The table below lists the defect formation energy, maximum shift of a host atom and outward shift of the neighbours of 11 point defects in crystals that contain silver, all of which were calculated with r2SCAN in the unnamed code.

| crystal | crystal structure | defect | defect formation energy (eV) | max. shift of a host atom (Å) | mean outward shift of neighbours (Å) |
|---|---|---|---|---|---|
| In4AgSbSe8 | R3m | Se vacancy (next to 1 Ag and 3 In), cell of 27 atoms | 2.715 | 0.61 | 0.336 |
| Ag2O | CdI2 type | Ag vacancy, cell of 26 atoms | 1.466 | 0.12 | 0.117 |
| CuAg2Mo2 | I4mm | Ag-on-Cu antisite, cell of 25 atoms | 0.567 | 0.07 | 0.057 |
| CaAg | CsCl type | Ag vacancy, cell of 31 atoms | 0.169 | 0.03 | 0.004 |
| Cu5AgSn2 | Pmm2 | Cu vacancy (site 3 of 3), cell of 31 atoms | 0.088 | 0.36 | -0.014 |
| Ag2ReTcO8 | I-4 | O vacancy (next to 1 Tc), cell of 23 atoms | 3.502 | 1.42 | -0.021 |
| Ti4Al5Ag | P4/mmm | Ti vacancy (site 2 of 2), cell of 39 atoms | 1.897 | 0.10 | -0.030 |
| AgAu3 | R-3m | Au vacancy (site 4 of 4), cell of 31 atoms | 0.296 | 0.07 | -0.034 |
| Ca2AgAuSb4 | P-4m2 | Au vacancy, cell of 31 atoms | 0.909 | 0.11 | -0.046 |
| Ag2GeO3 | Pmmn | O vacancy (next to 1 Ge), cell of 23 atoms | 1.857 | 0.76 | -0.273 |
| Ag2P2O7 | C2/m | O vacancy (site 3 of 3), cell of 32 atoms | 2.428 | 1.26 | -0.426 |

In most cases, the crystals with a higher defect formation energy are also the ones whose maximum shift of a host atom is larger, so the two properties tend to rise together. Not all crystals fit this pattern, as the case of the Ag-on-Cu antisite in CuAg2Mo2 and the Cu vacancy in Cu5AgSn2 shows: the defect formation energy of the Ag-on-Cu antisite in CuAg2Mo2 is higher (0.567 eV against 0.088 eV), while its maximum shift of a host atom is smaller (0.07 Å against 0.36 Å). The crystals the Ti vacancy in Ti4Al5Ag and the Ag vacancy in Ag2O break the pattern as well, since the Ti vacancy in Ti4Al5Ag combines the higher defect formation energy of the two (1.897 eV vs. 1.466 eV) with a smaller maximum shift of a host atom (0.10 Å vs. 0.12 Å). The two ends of the range of defect formation energy are the O vacancy in Ag2ReTcO8, with the highest defect formation energy of 3.502 eV, and the Cu vacancy in Cu5AgSn2, with the lowest defect formation energy of 0.088 eV. If the table is split into the 4 crystals that contain oxygen and the others, the mean defect formation energy is 2.313 eV for the first group and 0.949 eV for the second. Here the defects are neutral, with energies calculated for the exchange of atoms with the pure elements.